The table lists the mean nearest-neighbour distance and degree of spin polarisation near the Fermi level of 10 crystals that contain oxygen, calculated with AM05 in VASP. Mean atomic masses are derived from the formulae and do not result from the calculations.

| crystal | mean nearest-neighbour distance (Å) | mean atomic mass (u) | degree of spin polarisation (%) |
|---|---|---|---|
| LaMnPO (P4/nmm) | 2.29 | 60.2 | 69.2 |
| BaRuO3 (cubic perovskite) | 2.16 | 57.3 | 5.0 |
| LaCoO3 (cubic perovskite) | 2.05 | 49.2 | 80.2 |
| La2MnCoO6 (R-3) | 2.02 | 48.8 | 81.6 |
| SrRuO3 (cubic perovskite) | 2.12 | 47.3 | 10.8 |
| Sr2ZrRuO6 (P4/mmm) | 2.15 | 46.4 | 12.2 |
| VCuO2 (P6_3/mmc) | 1.89 | 36.6 | 7.0 |
| SrTiFe2O6 (R32) | 1.92 | 34.3 | 66.1 |
| VO2 (fluorite) | 2.03 | 27.6 | 100.0 |
| VO2 (rutile) | 1.91 | 27.6 | 78.5 |

Among the listed crystals, degree of spin polarisation near the Fermi level is highest for VO2 (fluorite) (100.0 %) and lowest for BaRuO3 (5.0 %). Degree of spin polarisation near the Fermi level varies independently of mean atomic mass across the listed crystals, as far as the table shows. Mean degree of spin polarisation near the Fermi level: 9.3 % for the 3 crystals that contain ruthenium, 68.9 % for the rest.